Crystals of two elements: calculated volume per atom and density

Calculations with PBE in VASP supplied the volume per atom and density shown here for 16 crystals of two elements. Mean atomic mass is not a calculated result but follows from the chemical formula. Volumes from PBE are usually slightly larger than measured ones, which makes densities slightly too low.

| crystal | volume per atom (Å³) | mean atomic mass (u) | density (g/cm³) |
|---|---|---|---|
| Ba7O (R-3m) | 52.5 | 122.16 | 3.86 |
| KLu (rock salt) | 45.2 | 107.03 | 3.93 |
| Sr2Ni (Pn-3m) | 43.4 | 77.98 | 2.98 |
| Au2W3 (P6/mmm) | 25.6 | 189.09 | 12.26 |
| GaS2 (P4/mmm) | 21.1 | 44.61 | 3.51 |
| TbMo (Cmmm) | 21.0 | 127.44 | 10.08 |
| ZnS (P4_12_12) | 20.3 | 48.72 | 3.99 |
| InAg2 (C2/m) | 20.2 | 110.19 | 9.08 |
| NaIr (Cmmm) | 16.4 | 107.61 | 10.86 |
| BeF3 (R-3m) | 15.8 | 16.50 | 1.74 |
| TiRu2 (P6/mmm) | 15.0 | 83.34 | 9.23 |
| CoH3 (P6_3/mcm) | 12.5 | 15.49 | 2.06 |
| B2Se (Pmna) | 11.9 | 33.53 | 4.69 |
| HfB3 (Im-3m) | 11.8 | 52.73 | 7.39 |
| NaB4 (P-3m1) | 10.7 | 13.25 | 2.06 |
| Hf2H5 (I4/mmm) | 10.4 | 51.72 | 8.28 |

Across the table, mean atomic mass mostly increases along with density, so a higher density tends to mean a higher mean atomic mass. For B2Se (density 4.69 g/cm³, mean atomic mass 33.53 u) and Sr2Ni (density 2.98 g/cm³, mean atomic mass 77.98 u), the tendency fails: the higher density belongs to B2Se, yet its mean atomic mass is lower.

The lower density of Sr2Ni comes from the room its atoms take up, 43.4 Å³ per atom against 11.9 Å³ for B2Se. Density is mean atomic mass over volume per atom, and the larger volume outweighs the heavier atoms of Sr2Ni. At 12.26 g/cm³, the density of Au2W3 is the highest listed. BeF3 sits at the other end with 1.74 g/cm³.